**Table of density and volume per atom for crystals of three elements**

The following table contains the density and volume per atom of 10 crystals of three elements. These values were obtained by calculation with SG4, run in VASP 6.6.1. Unlike the other columns, the mean atomic mass was taken from the formula rather than calculated.

| crystal | density (g/cm³) | mean atomic mass (u) | volume per atom (Å³) |
|---|---|---|---|
| MgAl2O4 (spinel) | 3.6 | 20.3 | 9.5 |
| ZrTiO4 (I-4m2) | 4.4 | 33.8 | 12.8 |
| BaTiO3 (P4mm) | 6.1 | 46.6 | 12.7 |
| BaTiO3 (Amm2) | 6.1 | 46.6 | 12.7 |
| Ti3Ni2Mo (P4/mmm) | 7.1 | 59.5 | 13.9 |
| Ti3Cu2Mo (P4/mmm) | 7.0 | 61.1 | 14.6 |
| In2SbAs (P-4m2) | 5.7 | 106.6 | 31.3 |
| Hf4CN2 (I4/mmm) | 13.5 | 107.7 | 13.2 |
| In2Cu2Au (P3m1) | 10.5 | 110.7 | 17.5 |
| NbRhIr2 (P4/mmm) | 16.7 | 145.1 | 14.5 |

A higher mean atomic mass was usually found in the crystals whose volume per atom was larger. One exception was In2SbAs, whose volume per atom of 31.3 Å³ was larger than the 14.5 Å³ of NbRhIr2, while its mean atomic mass, 106.6 u, was lower than that of NbRhIr2, 145.1 u.